Table of elastic constant C44, density and mean nearest-neighbour distance for crystals of two elements

Calculated elastic constant C44, density and mean nearest-neighbour distance of 6 crystals of two elements (LDA, SIESTA). Mean atomic masses follow from the formulas, not from the calculations.

```
crystal  structure  C44 (GPa)  density (g/cm³)  mean atomic mass (u)  mean nearest-neighbour distance (Å)
AuSn     NiAs type         33            11.80                157.84                                2.805
AlAu          R-3m         61            11.46                111.98                                2.678
Si7Pb        I-42m         62             3.85                 50.47                                2.381
RuO2        rutile        116             7.28                 44.36                                1.923
MnSi     CsCl type        142             6.62                 41.51                                2.383
GeO2          Pa-3        167             6.68                 34.88                                1.922
```

The order by mean atomic mass is the exact reverse of the order by elastic constant C44. GeO2 has the highest elastic constant C44 (167 GPa), AuSn the lowest elastic constant C44 (33 GPa).